## Crystals of space group P-6m2 compared by density and volume per atom

For 7 crystals of space group P-6m2, the density and volume per atom were calculated with PBE, using VASP, and the results are collected in the following table. The mean atomic mass given in the table is not a result of the calculations but follows directly from the formula.

```json
[
  {"crystal": "SiGe2N", "density (g/cm³)": 5.36, "mean atomic mass (u)": 46.84, "volume per atom (Å³)": 14.50},
  {"crystal": "Hf3H", "density (g/cm³)": 12.93, "mean atomic mass (u)": 134.12, "volume per atom (Å³)": 17.22},
  {"crystal": "Ta5Ru", "density (g/cm³)": 15.63, "mean atomic mass (u)": 167.64, "volume per atom (Å³)": 17.81},
  {"crystal": "Be2CdS", "density (g/cm³)": 4.65, "mean atomic mass (u)": 40.62, "volume per atom (Å³)": 14.50},
  {"crystal": "GaBiSe3", "density (g/cm³)": 5.57, "mean atomic mass (u)": 103.12, "volume per atom (Å³)": 30.73},
  {"crystal": "MnH4", "density (g/cm³)": 3.38, "mean atomic mass (u)": 11.79, "volume per atom (Å³)": 5.79},
  {"crystal": "Sc2GeTe2", "density (g/cm³)": 3.61, "mean atomic mass (u)": 83.55, "volume per atom (Å³)": 38.39}
]
```

Within this set, the highest density belongs to Ta5Ru (15.63 g/cm³), while the lowest density is found for MnH4 (3.38 g/cm³). A higher mean atomic mass is, for the most part, accompanied by a higher density. Sc2GeTe2 departs from this trend. Its mean atomic mass is higher than that of SiGe2N (83.55 u against 46.84 u), yet its density is lower (3.61 g/cm³ against 5.36 g/cm³). Sc2GeTe2 has the heavier atoms yet the lower density. This is explained by its volume per atom, 38.39 Å³ as opposed to 14.50 Å³ for SiGe2N, since density is simply the mean atomic mass over the volume per atom.